**Shear modulus and product of resistivity and mean free path of crystals that contain palladium**

The shear modulus and product of resistivity and mean free path shown for the following 12 crystals that contain palladium were obtained by calculation, with PBE as the method and VASP 6.6.1 as the code. The mean atomic mass is not a result of the calculations. It follows directly from the formula.

| crystal | structure | shear modulus (GPa) | resistivity × mean free path (×10⁻¹⁶ Ω m²) | mean atomic mass (u) |
|---|---|---|---|---|
| MnPd | P4/mmm | 50.8 | 10.90 | 80.68 |
| ScInPd2 | Heusler | 38.4 | 10.11 | 93.15 |
| Au3Pd | Cu3Au type | 20.7 | 9.92 | 174.33 |
| LiPd2Sn | Heusler | 22.9 | 8.46 | 84.62 |
| MgPd3 | Cu3Au type | 39.5 | 8.30 | 85.89 |
| Cu3Pd | Cu3Au type | 48.1 | 8.20 | 74.26 |
| Al2Pd | antifluorite | 33.5 | 7.98 | 53.46 |
| AuPd3 | Cu3Au type | 46.6 | 7.00 | 129.06 |
| CuPd3 | Cu3Au type | 50.3 | 6.19 | 95.70 |
| CoNiPd | P3m1 | 81.2 | 6.15 | 74.68 |
| Pd3Rh | Cu3Au type | 67.8 | 4.23 | 105.54 |
| PdRu | P4/mmm | 111.9 | 4.12 | 103.75 |

The shear modulus is highest for PdRu and lowest for Au3Pd, with values of 111.9 GPa and 20.7 GPa. On the whole, the shear modulus and the product of resistivity and mean free path move in opposite directions: a higher shear modulus mostly goes with a smaller product of resistivity and mean free path. One exception is MnPd. Its shear modulus of 50.8 GPa is higher than the 33.5 GPa of Al2Pd, but its product of resistivity and mean free path, 10.90 ×10⁻¹⁶ Ω m², is larger than that of Al2Pd, 7.98 ×10⁻¹⁶ Ω m². Compare MnPd (shear modulus 50.8 GPa, product of resistivity and mean free path 10.90 ×10⁻¹⁶ Ω m²) with CuPd3 (shear modulus 50.3 GPa, product of resistivity and mean free path 6.19 ×10⁻¹⁶ Ω m²): the first property is nearly equal, the second is not.